**Cohesive energies for a set of crystals of two elements**

For this exercise we took 9 crystals of two elements and calculated their cohesive energies with RPA@HF, using VASP 6.6.1. The results are in the table. As a first step, done beforehand, the crystal structures had been relaxed with AFQMC. The mean atomic mass in the table was not a result of the calculations. It followed directly from the chemical formula.

```
crystal	cohesive energy (eV/atom)	mean atomic mass (u)
Be2C (antifluorite)	5.056	10
BN (zinc blende)	6.459	12
Mg2C (antifluorite)	3.153	20
K2O (antifluorite)	2.368	31
ZnS (zinc blende)	2.948	49
AlAs (zinc blende)	3.534	51
MgTe (rock salt)	2.743	76
CdTe (zinc blende)	2.036	120
PbTe (rock salt)	2.801	167
```

As a rule, a higher cohesive energy went along with a lower mean atomic mass in this table. The rule was a tendency, and it had exceptions. Not all crystals followed this. Compared with K2O, AlAs had a higher cohesive energy, 3.534 eV/atom against 2.368 eV/atom, and still a higher mean atomic mass, 51 u against 31 u. Of all the crystals, BN had the highest cohesive energy (6.459 eV/atom), while CdTe had the lowest (2.036 eV/atom).